Maximum atomic spin moment and gap between filled and empty levels of point defects in crystals that contain sulfur

The table lists maximum atomic spin moment and gap between filled and empty levels for 7 point defects in crystals that contain sulfur, calculated with LDA in CP2K 2026.2. The crystal structures were relaxed beforehand with r2SCAN.

| crystal | crystal structure | defect | max. spin moment of an atom (μB) | gap between filled and empty levels (eV) |
|---|---|---|---|---|
| GeSnSeS3 | P1 | Br-doped, cell of 36 atoms | 0.4 | 0.208 |
| GeS2 | Fdd2 | Bi-doped, cell of 36 atoms | 0.3 | 0.172 |
| ZnAlGaS4 | I-4 | Bi-doped, cell of 35 atoms | 0.7 | 0.139 |
| In2S3 | R-3c | Ag-doped, cell of 40 atoms | 0.3 | 0.050 |
| Cu2ZnSnS4 | Pmn2_1 | Cl-doped, cell of 32 atoms | 0.3 | 0.000 |
| Zn2SeS | R3m | Zn vacancy (next to 3 S and 1 Se), cell of 27 atoms | 0.0 | 0.000 |
| Pb5Se2S3 | R-3m | Pb vacancy (site 2 of 3), cell of 29 atoms | 0.0 | 0.000 |

The table shows a tendency toward a larger maximum atomic spin moment in crystals with a larger gap between filled and empty levels. Against the tendency: gap between filled and empty levels 0.208 eV for Br-doped GeSnSeS3 and 0.139 eV for Bi-doped ZnAlGaS4, maximum atomic spin moment 0.4 μB and 0.7 μB. The maximum atomic spin moment of Br-doped GeSnSeS3 is thus smaller despite its larger gap between filled and empty levels.